**Crystals of two elements: calculated minimum optical phonon frequency, volume per atom and Fermi velocity**

Using the unnamed code at the PBEsol level, the minimum optical phonon frequency, volume per atom and Fermi velocity were computed for 11 crystals of two elements, and the table below reports them. The mean atomic mass is taken from the chemical formula and does not depend on the calculations.

```
crystal	structure	min. optical phonon at Γ (cm⁻¹)	volume per atom (Å³)	mean Fermi velocity (×10⁵ m/s)	mean atomic mass (u)
Ga3Sn	Cm	49	21.7	9.72	81.97
NbW2	CdI2 type	156	16.2	8.03	153.53
Mg2Sb	antifluorite	167	26.8	7.71	56.79
ReGe2	I4/mmm	154	14.7	5.87	110.49
Ni3Sn	Fm-3m	166	12.5	4.81	73.70
Zr2Ag	I4/mmm	120	20.6	4.16	96.77
TiIr	Pmma	47	14.7	4.14	120.04
NiIr3	P4/mmm	109	13.2	4.07	158.84
AgPt	P4/nmm	81	15.7	4.06	151.48
TiGe	NiAs type	157	17.4	3.09	60.25
Ti2Cd	I4/mmm	108	17.6	2.87	69.38
```

Looking at the Fermi velocity column, Ga3Sn stands at the top with 9.72 ×10⁵ m/s, whereas Ti2Cd, at 2.87 ×10⁵ m/s, has the lowest Fermi velocity of the table. No clear connection between the volume per atom and the Fermi velocity can be seen in these results. The 3 crystals that contain titanium have a mean Fermi velocity of 3.37 ×10⁵ m/s, while the remaining crystals average 6.05 ×10⁵ m/s.